The table below gives the net spin moments per atom of 7 crystals that contain iron, calculated with WC in SIESTA 5.4.2. Each structure had first been relaxed with PBE. The column of mean atomic mass follows directly from each formula rather than from the calculations.

```
crystal	structure	mean atomic mass (u)	net moment per atom (μB)
LiFe3Co3Si2Ge2	R3m	50	0.53
FeCo	CsCl type	57	2.29
Fe3Ni2	C2/m	57	1.82
AlInFe2Co4	R-3m	61	1.26
MnFeCoS4	Imma	43	0.65
ZnFe2Se4	spinel	70	0.29
MnFe3Pd4	I4/mmm	81	1.77
```

The net spin moment per atom ranges from 0.29 μB for ZnFe2Se4 to 2.29 μB for FeCo. No clear pattern links the net spin moment per atom to the mean atomic mass in these data.